## Table of crystals of space group Pm with their volume per atom and density

For 13 crystals of space group Pm, the table gives volume per atom and density. Everything in it was computed with PBE in SIESTA 5.4.2. The mean atomic mass is taken from the formula, not from any of the calculations.

```
crystal,volume per atom (Å³),mean atomic mass (u),density (g/cm³)
TaNbW2,17.060,160,15.61
CdHg5Se6,31.283,132,7.03
Pt3IrSi2Ge2,15.986,122,12.71
ZrPt7Si5Ge3,16.485,113,11.43
Mn3PdIrMo3,13.789,94,11.31
AlGa2BiP4,23.709,62,4.37
HfTi3Si3Ge,15.984,60,6.22
Nb2AlCoS2,15.448,56,6.02
WSnO5,13.852,55,6.55
CrMo3CN3,9.795,49,8.35
Zn3CdO4,13.399,47,5.77
TaV2BiO10,14.340,47,5.39
Si3Ge3N8,11.810,30,4.16
```

CdHg5Se6 has the largest volume per atom in the table (31.283 Å³), and CrMo3CN3 has the smallest volume per atom (9.795 Å³). There is a general tendency for the volume per atom to be larger where the mean atomic mass is higher, with some exceptions. Pt3IrSi2Ge2 and AlGa2BiP4 go against it. The mean atomic mass of Pt3IrSi2Ge2 is higher than that of AlGa2BiP4 (122 u and 62 u), but the volume per atom of Pt3IrSi2Ge2 is smaller: 15.986 Å³ compared with 23.709 Å³.